# The density and volume per atom of crystals that contain hafnium

Using VASP 6.6.1 and LDA, we obtained the density and volume per atom of 15 crystals that contain hafnium, listed in the table that follows. The mean atomic mass in the table is not a calculated quantity. It follows directly from the chemical formula. Volumes calculated with LDA tend to be slightly smaller than measured ones, which makes the densities slightly too high.

```
crystal    structure  density (g/cm³)  volume per atom (Å³)  mean atomic mass (u)
HfTe2      CdI2 type              8.7                  27.6                144.56
HfV2     cubic Laves             10.3                  15.1                 93.46
HfH3      Cu3Au type             10.8                   7.0                 45.38
Hf2Sb         P4/mmm             11.1                  23.9                159.58
HfB        NiAs type             11.2                  14.1                 94.65
Hf2S        P6_3/mmc             11.7                  18.4                129.68
HfMo2    cubic Laves             11.9                  17.2                123.46
HfMo            Cmmm             13.2                  17.2                137.22
HfC        NiAs type             13.2                  11.9                 95.25
HfRu3     Cu3Au type             13.8                  14.5                120.42
HfRh3     Cu3Au type             14.0                  14.4                121.81
HfN        rock salt             14.4                  11.1                 96.25
HfTaN2        P4/mmm             15.0                  10.7                 96.86
HfRe3     Cu3Au type             19.7                  15.6                184.28
HfOs3     Cu3Au type             20.7                  15.0                187.29
```

Crystals with a larger volume per atom mostly show a higher mean atomic mass too, although not every pair need follow this. Compare Hf2S and HfOs3. Hf2S has the larger volume per atom, 18.4 Å³ against 15.0 Å³, yet the mean atomic mass of Hf2S, at 129.68 u, is lower than the 187.29 u of HfOs3.